Crystals of space group F-43m: maximum zone-centre phonon frequency without LO shift, lattice parameter a and elastic constant C11

This table covers 12 crystals of space group F-43m. Their maximum zone-centre phonon frequency without LO shift, lattice parameter a and elastic constant C11 were calculated with GFN1-xTB using tblite.

| crystal | max. phonon at Γ, no LO shift (cm⁻¹) | a (Å) | C11 (GPa) |
|---|---|---|---|
| HfSi5N8 | 888.68 | 8.1509 | 335 |
| ZrSi5N8 | 888.53 | 8.1418 | 330 |
| HfSi4GeN8 | 868.38 | 8.2110 | 305 |
| Si4GePbN8 | 803.68 | 8.2797 | 336 |
| TiSi5N8 | 769.11 | 7.9794 | 379 |
| TiSi4GeN8 | 746.07 | 8.0542 | 349 |
| Ga4CdSnO8 | 677.86 | 8.8020 | 109 |
| MgGa4CdO8 | 542.26 | 8.6556 | 115 |
| MgZnGa4O8 | 522.89 | 8.5928 | 124 |
| Al2AsP | 388.36 | 11.1127 | 97 |
| LiZr4CuS8 | 377.25 | 10.4315 | 93 |
| In2AsP | 326.57 | 12.0351 | 76 |

- Between In2AsP, at 326.57 cm⁻¹, and HfSi5N8, at 888.68 cm⁻¹, lie all other maximum zone-centre phonon frequencies without LO shift of the table.
- A larger lattice parameter a goes, on the whole, with a lower maximum zone-centre phonon frequency without LO shift.
- Compared with TiSi5N8, HfSi5N8 has a larger lattice parameter a, 8.1509 Å against 7.9794 Å. Even so, its maximum zone-centre phonon frequency without LO shift of 888.68 cm⁻¹ is higher than that of TiSi5N8, 769.11 cm⁻¹.
- Down one group of the periodic table, with only one element changed, the maximum zone-centre phonon frequency without LO shift rises at each step: TiSi5N8 769.11 cm⁻¹, ZrSi5N8 888.53 cm⁻¹, HfSi5N8 888.68 cm⁻¹.
- Split by whether they contain silicon, the crystals give mean maximum zone-centre phonon frequencies without LO shift of 827.41 cm⁻¹ for the 6 that do and 472.53 cm⁻¹ for the others.